# Point defects in crystals that contain tungsten, with change in volume per atom, distance to the site's neighbours and density of states near the Fermi level

We calculated the change in volume per atom, distance to the site's neighbours and density of states near the Fermi level of 8 point defects in crystals that contain tungsten with PBEsol, using VASP. The table collects the results.

<table>
<tr><th>crystal</th><th>crystal structure</th><th>defect</th><th>change in volume (%)</th><th>mean distance to neighbours (Å)</th><th>DOS within 0.4 eV of the Fermi level (states/eV per atom)</th></tr>
<tr><td>WSi2</td><td>I4/mmm</td><td>Mo-doped, −1.2% biaxial strain in the (001) plane, cell of 27 atoms</td><td>0.000</td><td>2.5938</td><td>0.1</td></tr>
<tr><td>ReWO6</td><td>P4/mmm</td><td>8.33% Cl</td><td>-0.362</td><td>2.3434</td><td>0.2</td></tr>
<tr><td>IrWO4</td><td>Cmmm</td><td>Cr-doped, cell of 24 atoms</td><td>-1.761</td><td>1.9775</td><td>0.4</td></tr>
<tr><td>WSiC2</td><td>R3m</td><td>25% Fe</td><td>-2.556</td><td>1.9674</td><td>0.4</td></tr>
<tr><td>TaWMo2</td><td>P2/m</td><td>12.5% Zr</td><td>0.467</td><td>2.7757</td><td>0.5</td></tr>
<tr><td>CrWN2</td><td>Pmm2</td><td>12.5% Ta</td><td>0.397</td><td>2.1390</td><td>0.6</td></tr>
<tr><td>AlW3C2</td><td>P6_3/mmc</td><td>5.56% Cr</td><td>-0.673</td><td>1.9574</td><td>0.6</td></tr>
<tr><td>PtRhW6</td><td>P4/mmm</td><td>Zn-doped, cell of 32 atoms</td><td>-0.262</td><td>2.7786</td><td>0.8</td></tr>
</table>

The change in volume per atom ranges from -2.556 % for WSiC2 with 25% Fe up to 0.467 % for TaWMo2 with 12.5% Zr. Crystals with a larger distance to the site's neighbours mostly have a larger change in volume per atom too. CrWN2 with 12.5% Ta and Zn-doped PtRhW6 are one counterexample. The distance to the site's neighbours of Zn-doped PtRhW6 (2.7786 Å) is larger than that of CrWN2 with 12.5% Ta (2.1390 Å), but the change in volume per atom of Zn-doped PtRhW6 (-0.262 %) is smaller than that of CrWN2 with 12.5% Ta (0.397 %). Same distance to the site's neighbours within a small margin, 1.9674 Å for WSiC2 with 25% Fe and 1.9574 Å for AlW3C2 with 5.56% Cr, but a clear gap in change in volume per atom: -2.556 % and -0.673 %.